### Values of density, effective electron mass and band gap in crystals that contain tellurium

The table lists the density, effective electron mass and band gap of 6 crystals that contain tellurium. All values come from calculations with WC in Quantum ESPRESSO.

\begin{tabular}{lrrrr}
\hline
crystal & structure & density (g/cm³) & electron mass (mₑ) & band gap (eV) \\
\hline
CdTe & zinc blende & 5.79 & 0.1 & 0.61 \\
Na2Zn3Te4 & P-43m & 4.69 & 0.1 & 0.91 \\
NaLiZn3Te4 & P-43m & 5.01 & 0.1 & 1.25 \\
Rb2Te & antifluorite & 3.29 & 0.3 & 1.98 \\
SrTe & rock salt & 4.98 & 0.3 & 1.57 \\
LiTaTe2 & P6\_3/mmc & 8.32 & 0.4 & 0.55 \\
\hline
\end{tabular}

The table places LiTaTe2 at the top in density with 8.32 g/cm³ and Rb2Te at the bottom with 3.29 g/cm³. Crystals with a larger band gap tend to have a lower density, though not in every case. Against the trend, the density of NaLiZn3Te4 is higher than that of Na2Zn3Te4, 5.01 g/cm³ against 4.69 g/cm³, although its band gap is larger, 1.25 eV against 0.91 eV.